For 10 crystals that contain tin, we calculated the densities of states near the Fermi level with HSE06 as implemented in VASP. Structural relaxation was carried out earlier with a separate method, r2SCAN. Unlike the other columns, the mean atomic mass was not calculated but taken from the formula.

| crystal | mean atomic mass (u) | DOS within 0.2 eV of the Fermi level (states/eV per atom) |
|---|---|---|
| InCu5Sn2 (Pmm2) | 83.7 | 0.22 |
| Nb6InSn (Pm-3) | 98.9 | 1.01 |
| NiCu5Sn2 (Pmm2) | 76.7 | 0.24 |
| Cu3Sn (Pmmn) | 77.3 | 0.20 |
| MnAu2Sn (Heusler) | 141.9 | 0.21 |
| Ge5Sn (P3m1) | 80.3 | 0.01 |
| Au5Sn (R32) | 183.9 | 0.22 |
| BaGa2SnO6 (P4/mmm) | 49.1 | 0.15 |
| TiTaSn2O6 (Fm-3m) | 56.2 | 0.28 |
| Ge3Sn (P-4m2) | 84.1 | 0.01 |

The mean atomic mass does not follow the density of states near the Fermi level in any clear way here.